For this report I calculated the band gaps of 9 crystals of space group R3 with PBEsol, using CP2K, and the results are collected in the table. The crystal structures used here had already been relaxed with r2SCAN. The column with the mean atomic mass only depends on the formula, so it is not a calculated result.

```
crystal	band gap (eV)	mean atomic mass (u)
Nb3V3CoRh	0.00	74.17
Nb3MoO6	0.00	47.07
Al3Co4Si	0.00	43.10
ScAlGa3InN6	1.71	40.00
NaLiTaNbO6	3.28	39.98
ScGa2InO6	2.66	39.52
AlGa2InO6	2.53	37.72
LaSc2AlO6	4.37	35.18
Li7NbO6	3.84	16.96
```

When I compared the mean atomic mass with the band gap, a higher mean atomic mass was most of the time linked to a smaller band gap. I noticed at least one case that does not fit. With 39.98 u, the mean atomic mass of NaLiTaNbO6 is higher than the 37.72 u of AlGa2InO6, but the band gap of NaLiTaNbO6 is larger, at 3.28 eV against 2.53 eV. Averaged over the 6 crystals that contain oxygen, the band gap is 2.78 eV. For the remaining crystals the average is 0.57 eV.